### Data for crystals that contain indium: volumes per atom

The 18 crystals that contain indium below are listed with their volumes per atom, computed by r2SCAN in VASP. Mean atomic masses are derived from the formulas, not from the calculations.

| crystal | mean atomic mass (u) | volume per atom (Å³) |
|---|---|---|
| In2SbAs (Cm) | 106.58 | 31.80 |
| AlGa3In2Sb6 (Cm) | 99.70 | 30.97 |
| GaInTe2 (I4/mcm) | 109.94 | 30.90 |
| GaIn2Sb2As (Pmn2_1) | 102.97 | 30.77 |
| Ga2In3Sb3As2 (R3m) | 99.90 | 30.24 |
| In5As4P (I-4m2) | 90.48 | 27.93 |
| InPbSe2 (P4/mmm) | 119.99 | 27.56 |
| AlIn4As5 (Imm2) | 86.09 | 27.23 |
| In2SeS4 (I4/m) | 62.41 | 24.75 |
| RbIn6Au4 (P-6m2) | 142.02 | 23.66 |
| AlGa2In2P5 (I-4m2) | 55.09 | 22.35 |
| Lu2InPd2 (P4/mbm) | 135.52 | 20.90 |
| GaIn2SbN2 (Imm2) | 74.86 | 19.03 |
| In2Cu3Sn (Amm2) | 89.83 | 18.25 |
| ScIn2N3 (P3m1) | 52.77 | 15.23 |
| Y3Ga2In3N8 (Cm) | 53.92 | 12.78 |
| ScInSiGeO7 (C2) | 33.86 | 12.29 |
| Sc3In2N5 (I4/mmm) | 43.45 | 11.99 |

In2SbAs has the largest volume per atom in the table, 31.80 Å³. The smallest is that of Sc3In2N5, 11.99 Å³. A larger volume per atom mostly goes with a higher mean atomic mass in these crystals. A deviation: AlGa3In2Sb6 has volume per atom 30.97 Å³ and mean atomic mass 99.70 u, while RbIn6Au4 has volume per atom 23.66 Å³ and mean atomic mass 142.02 u. Although the volume per atom of AlGa3In2Sb6 is larger, its mean atomic mass is lower. Averaged over the 3 crystals that contain scandium, the volume per atom is 13.17 Å³. The average over the others is 25.27 Å³.